We calculated the ionisation energy, minimum direct gap and electron affinity of 12 films with (110) faces with HSE06@PBE, using GPAW, and collected the results in the table below. For the structures, we relied on a prior relaxation with PBEsol.

| crystal | crystal structure | film | ionisation energy (eV) | minimum direct gap (eV) | electron affinity (eV) |
|---|---|---|---|---|---|
| YN(110) | rock salt | 6.9 Å | 3.5 | 1.89 | 1.63 |
| ZnSe(110) | – | 12 Å, Se at the surface | 6.3 | 2.74 | 3.60 |
| ZrO2(110) | I4_1/amd | 5.6 Å | 7.9 | 5.82 | 2.10 |
| CdTe(110) | zinc blende | 11.5 Å | 5.6 | 2.04 | 3.58 |
| ZnCl2(110) | I-42d | 7.8 Å | 8.8 | 5.36 | 3.41 |
| Zn2GeO4(110) | I-42d | 12.6 Å | 9.0 | 3.92 | 5.17 |
| Si(110) | diamond | 7.7 Å, H-capped | 5.1 | 1.86 | 3.26 |
| ZnCdTe2(110) | I-42d | 8.9 Å | 5.7 | 2.37 | 3.31 |
| GaSb(110) | zinc blende | 13.0 Å | 4.7 | 1.29 | 3.78 |
| MgS(110) | rock salt | 11.0 Å | 5.8 | 2.80 | 3.00 |
| InP(110) | zinc blende | 10.4 Å | 5.6 | 1.79 | 3.94 |
| SrTe(110) | rock salt | 11.7 Å | 4.5 | 2.17 | 2.31 |

For the minimum direct gap, the range runs from 1.29 eV for GaSb(110) up to 5.82 eV for ZrO2(110). Crystals with a larger minimum direct gap tend to have a higher ionisation energy as well, though not in every case. The trend does not hold for SrTe(110) and InP(110). The minimum direct gap is 2.17 eV for SrTe(110) and 1.79 eV for InP(110), while the ionisation energy is 4.5 eV for SrTe(110), which is lower than the 5.6 eV of InP(110).